Crystals that contain titanium compared by Fermi velocity, Debye temperature and longitudinal speed of sound

Each row is one of 16 crystals that contain titanium. The columns give Fermi velocity, Debye temperature and longitudinal speed of sound. Every value was calculated with r2SCAN, using the unnamed plane-wave code.

```json
[
  {"crystal": "TiAgIr2", "structure": "P4/mmm", "mean Fermi velocity (×10⁵ m/s)": 3.13, "elastic Debye temperature (K)": 369.7, "longitudinal speed of sound (km/s)": 5.1},
  {"crystal": "Ti2VPt", "structure": "Heusler", "mean Fermi velocity (×10⁵ m/s)": 2.82, "elastic Debye temperature (K)": 371.8, "longitudinal speed of sound (km/s)": 5.3},
  {"crystal": "TiCu2Mo", "structure": "Pmmm", "mean Fermi velocity (×10⁵ m/s)": 3.42, "elastic Debye temperature (K)": 336.9, "longitudinal speed of sound (km/s)": 5.4},
  {"crystal": "TiTaAlRh", "structure": "P4mm", "mean Fermi velocity (×10⁵ m/s)": 3.04, "elastic Debye temperature (K)": 398.9, "longitudinal speed of sound (km/s)": 5.5},
  {"crystal": "TiAlIr2", "structure": "P4/mmm", "mean Fermi velocity (×10⁵ m/s)": 5.49, "elastic Debye temperature (K)": 410.4, "longitudinal speed of sound (km/s)": 5.5},
  {"crystal": "TiIr3", "structure": "I4/mmm", "mean Fermi velocity (×10⁵ m/s)": 4.00, "elastic Debye temperature (K)": 436.4, "longitudinal speed of sound (km/s)": 5.6},
  {"crystal": "Ti2CrPt", "structure": "Heusler", "mean Fermi velocity (×10⁵ m/s)": 3.00, "elastic Debye temperature (K)": 390.0, "longitudinal speed of sound (km/s)": 5.6},
  {"crystal": "TiCo2Sn", "structure": "Heusler", "mean Fermi velocity (×10⁵ m/s)": 4.52, "elastic Debye temperature (K)": 452.8, "longitudinal speed of sound (km/s)": 5.9},
  {"crystal": "TiMoGe2", "structure": "P4mm", "mean Fermi velocity (×10⁵ m/s)": 5.50, "elastic Debye temperature (K)": 449.0, "longitudinal speed of sound (km/s)": 6.0},
  {"crystal": "HfTiAsC", "structure": "P4/mmm", "mean Fermi velocity (×10⁵ m/s)": 5.68, "elastic Debye temperature (K)": 473.6, "longitudinal speed of sound (km/s)": 6.0},
  {"crystal": "TiMo3", "structure": "Cmmm", "mean Fermi velocity (×10⁵ m/s)": 4.63, "elastic Debye temperature (K)": 439.1, "longitudinal speed of sound (km/s)": 6.3},
  {"crystal": "TiAlRu2", "structure": "Heusler", "mean Fermi velocity (×10⁵ m/s)": 3.42, "elastic Debye temperature (K)": 483.1, "longitudinal speed of sound (km/s)": 6.6},
  {"crystal": "HfTiPC", "structure": "P4/mmm", "mean Fermi velocity (×10⁵ m/s)": 6.09, "elastic Debye temperature (K)": 539.5, "longitudinal speed of sound (km/s)": 6.6},
  {"crystal": "HfTiCO", "structure": "P4/mmm", "mean Fermi velocity (×10⁵ m/s)": 6.36, "elastic Debye temperature (K)": 598.9, "longitudinal speed of sound (km/s)": 6.9},
  {"crystal": "ZrTiN2", "structure": "P4/mmm", "mean Fermi velocity (×10⁵ m/s)": 7.39, "elastic Debye temperature (K)": 771.9, "longitudinal speed of sound (km/s)": 8.9},
  {"crystal": "TiAlC2", "structure": "P4/mmm", "mean Fermi velocity (×10⁵ m/s)": 4.42, "elastic Debye temperature (K)": 829.0, "longitudinal speed of sound (km/s)": 9.7}
]
```

The highest longitudinal speed of sound belongs to TiAlC2, at 9.7 km/s. The lowest belongs to TiAgIr2, at 5.1 km/s. The trend is positive. A higher Debye temperature usually comes with a higher longitudinal speed of sound. TiAlIr2 and Ti2CrPt form an exception. TiAlIr2 has a higher Debye temperature (410.4 K against 390.0 K). Its longitudinal speed of sound is lower all the same (5.5 km/s against 5.6 km/s). Split the table by whether the crystals contain carbon. The 4 that do average 7.3 km/s in longitudinal speed of sound. The rest average 6.0 km/s.